## Table of density and formation energy for crystals of two elements

The table lists the density and formation energy of 12 crystals of two elements, calculated with PBE in GPAW.

| crystal | density (g/cm³) | formation energy (eV/atom) |
|---|---|---|
| SiGe7 (R3) | 5.27 | 0.157 |
| SnP (NiAs type) | 5.59 | 0.034 |
| InSb (rock salt) | 6.84 | 0.018 |
| SiGe11 (Cm) | 4.84 | 0.008 |
| W3Mo (P2/m) | 16.77 | -0.005 |
| TaC (P3m1) | 11.39 | -0.094 |
| NbGe2 (Cmcm) | 7.78 | -0.193 |
| FeS (zinc blende) | 4.75 | -0.279 |
| CuO (rock salt) | 6.85 | -0.380 |
| TaB (rock salt) | 13.09 | -0.655 |
| Ta3B2 (P4/mbm) | 14.75 | -0.674 |
| Ti2C (Fd-3m) | 4.45 | -0.697 |

The density ranges from 4.45 g/cm³ for Ti2C to 16.77 g/cm³ for W3Mo. Sorted by density, the crystals show no systematic order in formation energy. Compare InSb and CuO. Their densities, 6.84 g/cm³ and 6.85 g/cm³, are close, while their formation energies, 0.018 eV/atom and -0.380 eV/atom, differ markedly. Among the 3 crystals that contain tantalum, the density averages 13.08 g/cm³, and among the others it averages 7.02 g/cm³.

Volumes calculated with PBE are usually slightly larger than measured ones. The densities are correspondingly slightly too low.